### A look at band gaps in crystals that contain antimony

Calculations with BLYP in Quantum ESPRESSO give the band gaps of 11 crystals that contain antimony, collected in the table below. These values rest on structures that had already been relaxed with a different method, r2SCAN. The mean atomic mass is not a result of the calculations. It follows directly from the chemical formula.

```
crystal	band gap (eV)	mean atomic mass (u)
In4Sb2PN (R3m)	0.0	93.47
Y3Sc3FeSb2 (Amm2)	0.0	77.88
In4GeSb2Te (I-42m)	0.0	112.88
LiLaCdSb2 (Pmmm)	0.0	100.36
LiLaCdSbAs (Pmmm)	0.0	90.99
InAlSb2 (R3m)	0.2	96.33
ScNiSb (half-Heusler)	0.3	75.14
Al2Ga2SbAs3 (Pm)	0.6	67.49
Al2Ga2SbP3 (Pm)	0.7	51.01
PbSb2O6 (P-31m)	2.1	60.75
NaSbF6 (Fm-3m)	5.2	32.34
```

By and large, the larger the band gap, the lower the mean atomic mass. Not every pair fits. With a band gap of 0.2 eV, InAlSb2 is ahead of Y3Sc3FeSb2 at 0.0 eV, but its mean atomic mass of 96.33 u is higher than the 77.88 u of Y3Sc3FeSb2.